8 crystals that contain cadmium, volume per atom and density. All values calculated with r2SCAN in GPAW.

| crystal | structure | volume per atom (Å³) | density (g/cm³) |
|---|---|---|---|
| Cd2PbO4 | Pbam | 13.375 | 8.798 |
| TaCd2SbAs4 | Pmm2 | 28.191 | 6.091 |
| ZnCdSnPbAs4 | I-4 | 27.407 | 6.085 |
| CdCuAgGeTe4 | C2 | 30.211 | 5.956 |
| ZnCdSeS | Pmc2_1 | 23.791 | 5.040 |
| Mg3CdO4 | Pm-3m | 10.612 | 4.877 |
| Mg2ZnCdTe4 | Cm | 32.681 | 4.680 |
| Mg3Cd | P6_3/mmc | 21.366 | 3.601 |

Density ranges from 3.601 g/cm³ for Mg3Cd to 8.798 g/cm³ for Cd2PbO4. In this table, density does not follow volume per atom in any clear way. The relation used: density = 1.6605 × (mean atomic mass in u) / (volume per atom in Å³), in g/cm³. The 3 crystals that contain magnesium have a mean density of 4.386 g/cm³, the others one of 6.394 g/cm³.